# Point defects in crystals that contain arsenic compared by outward shift of the neighbours and maximum shift of a host atom

This entry covers 18 point defects in crystals that contain arsenic. Their outward shift of the neighbours and maximum shift of a host atom come from GFN1-xTB calculations run in tblite.

<table>
<tr><th>crystal</th><th>crystal structure</th><th>defect</th><th>mean outward shift of neighbours (Å)</th><th>max. shift of a host atom (Å)</th></tr>
<tr><td>Al3Ga5As8</td><td>Cm</td><td>Ga vacancy (site 4 of 5), cell of 31 atoms</td><td>−0.14</td><td>0.156</td></tr>
<tr><td>Al5GaAs4P2</td><td>Cm</td><td>As-on-P antisite, cell of 36 atoms</td><td>0.05</td><td>0.053</td></tr>
<tr><td>AlIn2AsP2</td><td>P3m1</td><td>P-on-In antisite (next to 3 As and 1 P), cell of 24 atoms</td><td>−0.17</td><td>0.195</td></tr>
<tr><td>Ga3As2P</td><td>P3m1</td><td>As vacancy (site 1 of 2), cell of 23 atoms</td><td>−0.33</td><td>0.788</td></tr>
<tr><td>Al2In3As4P</td><td>R3m</td><td>P-on-As antisite (next to 4 In), cell of 30 atoms</td><td>−0.07</td><td>0.527</td></tr>
<tr><td>Al3GaSbAs2P</td><td>Amm2</td><td>Ga-on-Al antisite (next to 2 As and 2 P), cell of 32 atoms</td><td>0.06</td><td>0.065</td></tr>
<tr><td>AlGa4As5</td><td>R3m</td><td>Ga vacancy (site 1 of 4), cell of 29 atoms</td><td>−0.13</td><td>0.152</td></tr>
<tr><td>In6As5P</td><td>P3m1</td><td>P-on-As antisite (site 2 of 5), cell of 36 atoms</td><td>−0.05</td><td>0.048</td></tr>
<tr><td>Al2InAsP2</td><td>P3m1</td><td>As-on-P antisite (next to 3 Al and 1 In), cell of 24 atoms</td><td>0.04</td><td>0.057</td></tr>
<tr><td>AlGa3InAs5</td><td>R3m</td><td>Al-on-Ga antisite (site 2 of 3), cell of 30 atoms</td><td>−0.06</td><td>0.071</td></tr>
<tr><td>Al2GaBAs4</td><td>Pm</td><td>Ga vacancy, cell of 31 atoms</td><td>−0.34</td><td>0.475</td></tr>
<tr><td>AlGa5As6</td><td>P3m1</td><td>Al-on-Ga antisite (site 3 of 5), cell of 36 atoms</td><td>−0.06</td><td>0.072</td></tr>
<tr><td>Al3As2P</td><td>P3m1</td><td>P-on-Al antisite (next to 1 As and 3 P), +1.2% biaxial strain in the (0001) plane, cell of 24 atoms</td><td>−0.01</td><td>0.298</td></tr>
<tr><td>Al2Ga2AsP3</td><td>Pm</td><td>As vacancy (next to 4 Ga), cell of 31 atoms</td><td>−0.24</td><td>0.504</td></tr>
<tr><td>Al3GaAsP3</td><td>R3m</td><td>P vacancy (next to 1 Al and 3 Ga), cell of 31 atoms</td><td>−0.33</td><td>0.771</td></tr>
<tr><td>Al2AsP</td><td>P-4m2</td><td>As-on-P antisite, cell of 32 atoms</td><td>0.06</td><td>0.055</td></tr>
<tr><td>Al5In2AsP6</td><td>R3m</td><td>In-on-Al antisite (site 1 of 5), cell of 42 atoms</td><td>0.22</td><td>0.281</td></tr>
<tr><td>Al5Ga3AsP7</td><td>R3m</td><td>Ga vacancy (site 2 of 3), cell of 47 atoms</td><td>−0.04</td><td>0.098</td></tr>
</table>

The In-on-Al antisite in Al5In2AsP6 has the largest outward shift of the neighbours in the table, at 0.22 Å, and the Ga vacancy in Al2GaBAs4 the smallest, at −0.34 Å. As a rule, the maximum shift of a host atom goes down as the outward shift of the neighbours goes up, though not in every case. The In-on-Al antisite in Al5In2AsP6 does not fit this tendency. Its outward shift of the neighbours is larger than that of the P-on-As antisite in In6As5P (0.22 Å against −0.05 Å), yet its maximum shift of a host atom is larger (0.281 Å against 0.048 Å). The P-on-Al antisite in Al3As2P and the Ga vacancy in AlGa4As5 are a further exception. The P-on-Al antisite in Al3As2P has the larger outward shift of the neighbours (−0.01 Å against −0.13 Å), yet its maximum shift of a host atom is larger (0.298 Å against 0.152 Å). For the 11 crystals that contain gallium, the mean outward shift of the neighbours is −0.14 Å, while the other crystals average 0.00 Å.